In this table you will find 10 crystals that contain oxygen. I computed their longitudinal speed of sound, volume per atom and Poisson's ratio with SevenNet-l3i5, running SevenNet 0.13.0.

| crystal | structure | longitudinal speed of sound (km/s) | volume per atom (Å³) | Poisson's ratio |
|---|---|---|---|---|
| BaPbSO5 | Cm | 3.1 | 17.8 | 0.331 |
| Sr4CaO5 | I4/m | 5.9 | 17.0 | 0.228 |
| CaIrS2O | Cmcm | 4.3 | 16.9 | 0.323 |
| RbLaSn2O6 | P4/mmm | 6.2 | 14.0 | 0.257 |
| Sr2NbSnO6 | P4/mmm | 6.5 | 13.9 | 0.289 |
| ScGaCu2O4 | P-6m2 | 6.3 | 12.2 | 0.354 |
| Li2PbTeO6 | R3 | 5.3 | 11.4 | 0.244 |
| ScAl2GaO6 | Cm | 6.9 | 10.3 | 0.369 |
| ScAlO3 | Imma | 8.7 | 9.8 | 0.323 |
| Li2AlGaO4 | C2/m | 7.6 | 8.8 | 0.261 |

A plot of longitudinal speed of sound against Poisson's ratio for these crystals would show no clear trend. The Poisson's ratio ranges from 0.228 for Sr4CaO5 up to 0.369 for ScAl2GaO6. The mean Poisson's ratio is 0.349 for the 3 crystals that contain scandium and 0.276 for all others.